# Notes on elastic constant C13, elastic constant C12, elastic constant C44 and elastic constant C33 of crystals that contain phosphorus

This table holds the elastic constant C13, elastic constant C12, elastic constant C44 and elastic constant C33 of 9 crystals that contain phosphorus, calculated with PBE+D3(BJ) in GPAW.

```
crystal    structure  C13 (GPa)  C12 (GPa)  C44 (GPa)  C33 (GPa)
Be2PI           P3m1          5      45.53       9.82       46.8
Ga3As2P         P3m1         37      45.42      39.06      150.9
Mg2PBr           R3m         15      40.41       8.10       36.6
CuAsPCl         P3m1         33      37.31      13.77       59.3
Mg2PI            R3m         11      35.60       5.46       36.8
Al3AsP2        I-4m2         63      34.72      58.23      122.4
Al2GaAs2P      I-4m2         58      31.21      55.46      113.2
In3AsP2        I-4m2         50      28.41      39.89       87.5
TiPBr           P3m1          9      23.08      14.21       53.1
```

- On the whole, the elastic constant C13 is higher where the elastic constant C44 is higher.
- One pair that does not fit is Be2PI (elastic constant C44 9.82 GPa, elastic constant C13 5 GPa) and Mg2PI (elastic constant C44 5.46 GPa, elastic constant C13 11 GPa). The elastic constant C44 of Be2PI is higher, and still its elastic constant C13 is lower.
- Likewise, TiPBr does not follow the trend when set against Mg2PBr: with 14.21 GPa its elastic constant C44 is higher than the 8.10 GPa of Mg2PBr, and still its elastic constant C13 is lower (9 GPa vs. 15 GPa).